We calculate the surface energy and mean nearest-neighbour distance of 20 films with (010) faces that contain silicon with MACE-MPA-0, using MACE 0.3.16, and collect the values in the table below.

```
crystal           crystal structure    film  surface energy (J/m²)  mean nearest-neighbour distance (Å)
Si2GeN4(010)                 P2_1/m   5.9 Å                   2.20                                 1.69
ZnSiN2(010)                  Pna2_1   6.2 Å                   2.00                                 1.77
HfSiO4(010)                    Cmmm  13.1 Å                   1.10                                 1.85
SnSiO4(010)                    Cmmm   9.8 Å                   1.19                                 1.87
Si3Ge3PbC(010)                   Cm   3.8 Å                   0.69                                 2.23
CoNiSi2(010)                 Pmc2_1  17.5 Å                   2.96                                 2.27
CoCuSi2(010)                 Pmn2_1  15.5 Å                   1.67                                 2.29
CoNiSiGe(010)                Pmc2_1  17.7 Å                   1.97                                 2.29
NiPdSi2(010)                 P2_1/m   8.5 Å                   1.58                                 2.32
VCoSi(010)                     Pnma   7.0 Å                   2.70                                 2.33
TiCoSi(010)                    Pnma   5.5 Å                   2.65                                 2.34
CaZrCo4Si4(010)                C2/m   7.6 Å                   1.95                                 2.35
NiPt3Si4(010)                P2_1/m   8.8 Å                   1.53                                 2.36
Ni2Pd3PtSi3(010)               Amm2  21.2 Å                   1.70                                 2.36
PtIrSi2(010)                 P2_1/m   3.5 Å                   1.27                                 2.38
PdPtSi2(010)                 P2_1/m   5.3 Å                   1.38                                 2.42
TiNbSi4(010)                   Amm2   7.0 Å                   2.07                                 2.48
HfTiSi4(010)                   Amm2   7.2 Å                   2.04                                 2.49
W2MoSi6(010)                   Fmmm  11.8 Å                   2.24                                 2.57
TiSi2(010)                     Immm  15.4 Å                   1.93                                 2.59
```

Si2GeN4(010) marks the lower end of the mean nearest-neighbour distance values with 1.69 Å, and TiSi2(010) the upper end with 2.59 Å. We find no clear link between the mean nearest-neighbour distance and the surface energy in this set. A close match in mean nearest-neighbour distance (2.32 Å for NiPdSi2(010), 2.34 Å for TiCoSi(010)) comes with a clear difference in surface energy (1.58 J/m² for NiPdSi2(010), 2.65 J/m² for TiCoSi(010)).